### Maximum zone-centre phonon frequency without LO shift and bulk modulus in a set of crystals that contain mercury

We used LAMMPS 22 Jul 2025 with Stillinger-Weber to calculate the maximum zone-centre phonon frequency without LO shift and bulk modulus of 8 crystals that contain mercury. The table shows what came out.

| crystal | max. phonon at Γ, no LO shift (cm⁻¹) | bulk modulus (GPa) |
|---|---|---|
| Zn2CdHgTe4 (P3m1) | 268 | 48.25 |
| Cd2HgTe3 (I-4m2) | 199 | 42.51 |
| Hg7Se2S5 (I-4m2) | 346 | 63.06 |
| HgCdSe2 (P3m1) | 249 | 52.58 |
| Zn2Hg2Te3S (Pm) | 393 | 56.51 |
| Hg4TeSeS2 (P-4m2) | 336 | 54.77 |
| Zn2CdHg2Te5 (Imm2) | 267 | 46.52 |
| Hg6TeSe3S2 (Pm) | 333 | 54.25 |

Hg7Se2S5 comes out with the highest bulk modulus in the table, 63.06 GPa, while Cd2HgTe3 has the lowest, 42.51 GPa. In general, the bulk modulus and the maximum zone-centre phonon frequency without LO shift go up together, although not in every case. This does not hold for Hg7Se2S5 and Zn2Hg2Te3S, though: the bulk modulus of Hg7Se2S5 is higher (63.06 GPa compared with 56.51 GPa), yet its maximum zone-centre phonon frequency without LO shift is lower than that of Zn2Hg2Te3S (346 cm⁻¹ compared with 393 cm⁻¹). We split the table into the 4 crystals that contain sulfur and the others. The mean bulk modulus is 57.15 GPa for the first group and 47.47 GPa for the second.